Below are the density of states near the Fermi level, maximum atomic spin moment and Fermi velocity of 13 crystals of two elements. All values were calculated with PBE using FLEUR. Before these calculations, we relaxed all structures with PBEsol.

```
crystal   structure  DOS within 0.2 eV of the Fermi level (states/eV per atom)  max. spin moment of an atom (μB)  mean Fermi velocity (×10⁵ m/s)
AlCo3    Cu3Au type                                                       1.54                               1.3                             1.6
TiAu2        I4/mmm                                                       0.56                               0.3                             2.2
HfV         WC type                                                       1.40                               1.0                             2.4
MnO        P4_2/mmc                                                       0.50                               3.0                             2.6
MnCo           Cmmm                                                       1.47                               1.8                             2.7
MnW       CsCl type                                                       1.50                               0.6                             2.9
Co3Pd         Fm-3m                                                       1.03                               1.9                             2.9
FeAs      rock salt                                                       1.51                               2.1                             2.9
Co3Cu        P4/mmm                                                       1.06                               1.6                             2.9
AuIr        WC type                                                       1.49                               0.0                             3.0
AlCo3         P-6m2                                                       0.75                               1.7                             3.1
MnW            R-3m                                                       1.21                               1.2                             3.8
CoRu           R-3m                                                       1.37                               0.9                             4.1
```

None of the other crystals reaches the maximum atomic spin moment of MnO, which is 3.0 μB, and none goes below that of AuIr, which is 0.0 μB. As far as this table goes, the density of states near the Fermi level and the maximum atomic spin moment look unrelated. MnW (CsCl type) and FeAs have almost the same density of states near the Fermi level (1.50 states/eV per atom and 1.51 states/eV per atom), but their maximum atomic spin moment differs clearly, 0.6 μB against 2.1 μB.